## Density and shear modulus of crystals that contain mercury

This table holds 17 crystals that contain mercury. For each one it gives the density and shear modulus, as calculated with PET-MAD-S 1.6 in UPET.

```
crystal,density (g/cm³),shear modulus (GPa)
CsHgCl3 (cubic perovskite),4.83,14
Al2HgTe4 (I-4),5.51,18
CuAgHgI4 (P222),5.82,7
TlHgCl3 (cubic perovskite),5.86,12
Cd2HgTeS2 (P3m1),5.96,15
BaSrHgAs2 (P3m1),6.20,19
ZnCdHg2SeS3 (Pmm2),6.29,17
MgHg3SeS3 (Pm),6.36,15
Zn3Hg5Se4S4 (Cm),6.77,17
MgHg5Se3S3 (P3m1),6.89,14
ZnHg4S5 (R3m),6.90,15
ZnHg2Te3 (Cc),7.14,16
Cd2Hg6Te6SeS (R3m),7.16,12
CdHg4Te4S (Cm),7.25,13
Hg2PbTeSe2 (Immm),8.93,19
SrHg2 (P6/mmm),9.43,15
ScAuHg2 (Heusler),13.41,21
```

The shear modulus does not follow the density in any clear way here. The density is highest for ScAuHg2 (13.41 g/cm³) and lowest for CsHgCl3 (4.83 g/cm³).